The table covers 6 lead-doped crystals that contain oxygen. Its columns give the maximum gap near the Fermi level and maximum atomic spin moment. Every value comes from a calculation with LDA in CP2K 2026.2. Relaxation of the structures was done first, with PBE.

| crystal | crystal structure | defect | max. gap near the Fermi level (eV) | max. spin moment of an atom (μB) |
|---|---|---|---|---|
| GaFe3O6 | R3 | Pb-doped, cell of 40 atoms | 0.40 | 3.925 |
| ScFeBi2O6 | R3 | Pb-doped, cell of 30 atoms | 0.60 | 4.085 |
| Al2GaInO6 | R3 | Pb-doped, cell of 40 atoms | 1.27 | 0.378 |
| Al3GaO6 | R3 | Pb-doped, cell of 40 atoms | 1.90 | 0.460 |
| NaAlO2 | R-3m | Pb-doped, +1.2% biaxial strain in the (0001) plane, cell of 28 atoms | 2.17 | 0.438 |
| VAlO4 | P6_3mc | Pb-doped, cell of 36 atoms | 2.44 | 0.342 |

The maximum atomic spin moment tends to fall as the maximum gap near the Fermi level rises. It is mostly smaller where the maximum gap near the Fermi level is larger. Pb-doped ScFeBi2O6 is an exception. Its maximum gap near the Fermi level is larger than that of Pb-doped GaFe3O6, 0.60 eV against 0.40 eV. Yet its maximum atomic spin moment is larger, 4.085 μB against 3.925 μB. The maximum gap near the Fermi level ranges from 0.40 eV for Pb-doped GaFe3O6 to 2.44 eV for Pb-doped VAlO4.